Below are 9 crystals of three elements with their birefringence, maximum zone-centre phonon frequency without LO shift and electronic permittivity. All values were calculated with r2SCAN using the unnamed code.

| crystal | birefringence, extraordinary less ordinary index | max. phonon at Γ, no LO shift (cm⁻¹) | electronic relative permittivity |
|---|---|---|---|
| LiNbO3 (R3c) | -0.0569 | 889 | 4.9 |
| LuAlO3 (R-3c) | -0.0410 | 781 | 3.9 |
| Al4AsP3 (R3m) | 0.0009 | 465 | 7.5 |
| RbReO4 (I4_1/a) | 0.0255 | 1000 | 2.6 |
| SrTiO3 (cubic perovskite) | 0.0000 | 535 | 5.6 |
| AlIn3P4 (P-43m) | 0.0000 | 394 | 8.9 |
| AlAgO2 (P6_3/mmc) | -0.0994 | 807 | 5.3 |
| MgZnS2 (R3m) | -0.0381 | 395 | 4.5 |
| Al3InAs4 (P-43m) | 0.0000 | 368 | 9.0 |

In most cases, the crystals with a higher electronic permittivity show a lower maximum zone-centre phonon frequency without LO shift. Compare LiNbO3 with LuAlO3. Although the electronic permittivity of LiNbO3 is higher (4.9 against 3.9), its maximum zone-centre phonon frequency without LO shift is higher, at 889 cm⁻¹ against 781 cm⁻¹.

For the 5 crystals that contain oxygen, the mean maximum zone-centre phonon frequency without LO shift comes to 802 cm⁻¹. The remaining crystals average 406 cm⁻¹. At 1000 cm⁻¹, the maximum zone-centre phonon frequency without LO shift of RbReO4 is the highest maximum zone-centre phonon frequency without LO shift here. The lowest maximum zone-centre phonon frequency without LO shift is that of Al3InAs4, at 368 cm⁻¹.